**Computed gap between filled and empty levels and maximum atomic spin moment, silicon vacancies**

I ran r2SCAN calculations in VASP 6.6.1 for 10 silicon vacancies and collected their gap between filled and empty levels and maximum atomic spin moment in the table below. Before these calculations I had relaxed all crystal structures with PBE.

| crystal | crystal structure | defect | gap between filled and empty levels (eV) | max. spin moment of an atom (μB) |
|---|---|---|---|---|
| Si2GeN4 | Cc | Si vacancy (site 1 of 2), cell of 27 atoms | 0.523 | 0.53 |
| Si3N4 | I-43d | Si vacancy, cell of 27 atoms | 0.492 | 0.51 |
| Si4GeSnN8 | Pm | Si vacancy (site 1 of 4), cell of 27 atoms | 0.091 | 0.63 |
| SiO2 | P6_322 | Si vacancy, cell of 35 atoms | 0.071 | 0.85 |
| Si3Ge3N8 | Pm | Si vacancy (site 1 of 3), cell of 27 atoms | 0.058 | 0.42 |
| Si3GeO8 | Cmmm | Si vacancy (site 1 of 2), cell of 23 atoms | 0.000 | 0.48 |
| Si5GeN8 | R-3m | Si vacancy (4-fold site), cell of 27 atoms | 0.000 | 0.51 |
| HfSiC2 | R3m | Si vacancy, cell of 27 atoms | 0.000 | 0.28 |
| Si7Ge | P-43m | Si vacancy (next to 1 Ge and 3 Si), cell of 31 atoms | 0.000 | 0.17 |
| SiPbC2 | P-4m2 | Si vacancy, cell of 31 atoms | 0.000 | 0.40 |

Sorting by gap between filled and empty levels roughly sorts by maximum atomic spin moment too, since larger gaps between filled and empty levels tend to come with larger maximum atomic spin moments. The Si vacancy in Si3Ge3N8 and the Si vacancy in Si5GeN8 go against this. The Si vacancy in Si3Ge3N8 has the larger gap between filled and empty levels of the two, 0.058 eV compared with 0.000 eV, but its maximum atomic spin moment, 0.42 μB, is smaller than the 0.51 μB of the Si vacancy in Si5GeN8. The 5 crystals that contain nitrogen have a mean gap between filled and empty levels of 0.233 eV, the others one of 0.014 eV.